This table holds calculated mean nearest-neighbour distance and density for 15 crystals of space group C2/c. The method was SevenNet-l3i5, run in SevenNet 0.13.0. The mean atomic mass is not a calculated result. It follows directly from the formula.

```
crystal,mean nearest-neighbour distance (Å),density (g/cm³),mean atomic mass (u)
CaPb2O5,2.129,6.87,67
LuScSi2O7,1.734,4.77,35
SbPO5,1.661,4.28,33
Ta2O5,1.908,8.43,63
KMnS2,2.469,2.74,40
YNbO4,1.978,5.31,41
LiAuO2,2.031,7.22,59
KFeSe2,2.621,3.79,63
YTaO4,1.978,7.31,56
ScAuO3,2.040,7.18,58
CaGe2O5,1.860,4.64,33
CaSi2O5,1.747,3.53,22
CaSn2O5,2.030,5.08,45
ScAlO3,1.922,4.11,24
NaBiO2,2.231,6.86,66
```

Of all the crystals here, KFeSe2 has the largest mean nearest-neighbour distance: 2.621 Å. At the other end sits SbPO5, with 1.661 Å. Compare the mean nearest-neighbour distance with the mean atomic mass. In most cases the crystal whose mean nearest-neighbour distance is larger also has the higher mean atomic mass. KMnS2 is an exception. Its mean nearest-neighbour distance is larger than that of Ta2O5 (2.469 Å against 1.908 Å). Yet its mean atomic mass is lower: 40 u against 63 u. The series CaSi2O5 1.747 Å, CaGe2O5 1.860 Å, CaSn2O5 2.030 Å, CaPb2O5 2.129 Å changes one element at a time, down a single group. The mean nearest-neighbour distance grows steadily along it. A near match in mean nearest-neighbour distance (1.908 Å for Ta2O5, 1.922 Å for ScAlO3) does not mean a near match in mean atomic mass. Here it is 63 u against 24 u.